Minimum direct gaps of crystals of space group P312

The table holds calculated minimum direct gaps for 7 crystals of space group P312. The method was HSE06@PBE, and the program was GPAW. The structures used here come from an earlier relaxation with PBE. The mean atomic mass was worked out from the formula. It is not a result of the calculations.

| crystal | minimum direct gap (eV) | mean atomic mass (u) |
|---|---|---|
| TaPbAsO6 | 2.786 | 62.1 |
| PbSbAsO6 | 3.584 | 55.5 |
| CdMoSnO6 | 3.839 | 47.0 |
| BaNbAsO6 | 3.783 | 44.6 |
| SrMoGeO6 | 3.768 | 39.1 |
| SrNbAsO6 | 4.122 | 39.0 |
| CaNbAsO6 | 4.290 | 33.8 |

Of all the crystals, CaNbAsO6 has the largest minimum direct gap. It is 4.290 eV. At the other end stands TaPbAsO6, with 2.786 eV. There is a trend. A higher mean atomic mass tends to go with a smaller minimum direct gap. Compare CdMoSnO6 and SrMoGeO6. The mean atomic mass is higher for CdMoSnO6, 47.0 u against 39.1 u. Still, the minimum direct gap of CdMoSnO6 is larger, 3.839 eV against 3.768 eV.